# Computed elastic constant C44 and Fermi velocity for a set of elemental crystals

The table below lists the elastic constant C44 and Fermi velocity of 8 elemental crystals. All values were calculated with PW91 in SIESTA.

```
crystal      C44 (GPa)  mean Fermi velocity (×10⁵ m/s)
Ag (bcc)          58.2                            14.0
Zr (P6/mmm)       34.0                             3.2
Li (bcc)          13.2                             8.4
Nb (bcc)          10.8                             5.5
Au (bcc)          78.6                            14.0
Mn (bcc)         130.2                             2.6
In (bcc)           6.2                            13.8
Ti (fcc)          58.8                             3.4
```

If we compare Fermi velocity and elastic constant C44, no consistent pattern emerges in this set. Although Ag and In have almost equal Fermi velocity, 14.0 ×10⁵ m/s and 13.8 ×10⁵ m/s, their values of elastic constant C44 are clearly different, 58.2 GPa and 6.2 GPa.